The table below holds calculated values of surface energy and mean nearest-neighbour distance for 10 films with (100) faces. All of them come from SevenNet-l3i5 runs in SevenNet 0.13.0.

| crystal | crystal structure | film | surface energy (J/m²) | mean nearest-neighbour distance (Å) |
|---|---|---|---|---|
| IrO2(100) | rutile | 11.2 Å | 1.730 | 1.96 |
| MnGaGe(100) | P4/nmm | 7.9 Å | 0.750 | 2.52 |
| SiO2(100) | I4_1/amd | 5.3 Å | 1.003 | 1.70 |
| ZrHfTi2N4(100) | I4/mmm | 8.8 Å | 1.358 | 2.12 |
| RhIr3(100) | I4/mmm | 7.6 Å | 2.233 | 2.64 |
| SiGeO4(100) | Pmn2_1 | 5.5 Å | 0.723 | 1.73 |
| Li2GeO3(100) | Cmc2_1 | 14.4 Å | 0.563 | 1.82 |
| ZrHfO4(100) | Pmmn | 3.6 Å | 0.811 | 2.01 |
| WMo(100) | Cmmm | 6.3 Å | 4.219 | 2.63 |
| ThMn2Ge2(100) | I4/mmm | 4.0 Å | 1.595 | 2.58 |

In most pairs of crystals, the one with the higher surface energy also has the larger mean nearest-neighbour distance. IrO2(100) breaks the pattern relative to MnGaGe(100). Its surface energy is higher (1.730 J/m² against 0.750 J/m²), and still its mean nearest-neighbour distance is smaller (1.96 Å against 2.52 Å). The surface energy peaks at 4.219 J/m² for WMo(100) and bottoms out at 0.563 J/m² for Li2GeO3(100).